# Calculated electron affinity, band gap and ionisation energy for films that contain selenium

We ran LDA calculations in GPAW for 10 films that contain selenium. The table gives the resulting electron affinity, band gap and ionisation energy for each of them. Before these calculations, all structures were relaxed with PBEsol.

| crystal | crystal structure | film | electron affinity (eV) | band gap (eV) | ionisation energy (eV) |
|---|---|---|---|---|---|
| Bi2Se3(010) | Pnma | 4.1 Å | 4.550 | 0.98 | 5.5 |
| Zn3Se2S(100) | Cmc2_1 | 11.7 Å | 4.098 | 1.98 | 6.1 |
| TlBiTeSe(11-20) | R3m | 4.4 Å | 3.842 | 1.16 | 5.0 |
| K3Se2Cl3O7(010) | – | 8 Å, Se at the surface | 3.649 | 2.32 | 6.0 |
| ZnBe2CdTe3Se(010) | Cm | 4.1 Å | 2.974 | 2.80 | 5.8 |
| Zn2SeS(11-20) | R3m | 3.9 Å | 3.614 | 2.53 | 6.1 |
| Pb2TeSe(11-20) | R-3m | 4.4 Å | 3.595 | 1.25 | 4.8 |
| ZnCdSe2(11-20) | P3m1 | 8.3 Å | 4.356 | 1.70 | 6.1 |
| Ga2HgSe2(010) | C2/m | 9.3 Å | 4.383 | 0.71 | 5.1 |
| NaInSe2(11-20) | R-3m | 7.9 Å | 3.947 | 1.69 | 5.6 |

Crystals with a larger band gap mostly have a higher ionisation energy as well. ZnBe2CdTe3Se(010) and Zn3Se2S(100) go against this tendency. With a band gap of 2.80 eV, ZnBe2CdTe3Se(010) is above Zn3Se2S(100) (1.98 eV), while the ionisation energy of ZnBe2CdTe3Se(010), 5.8 eV, is lower than that of Zn3Se2S(100), 6.1 eV. Compare K3Se2Cl3O7(010) with ZnCdSe2(11-20) as well: with 2.32 eV against 1.70 eV, K3Se2Cl3O7(010) has the larger band gap, but with 6.0 eV against 6.1 eV, its ionisation energy is lower. The mean ionisation energy is 6.0 eV for the 4 crystals that contain zinc and 5.3 eV for all others.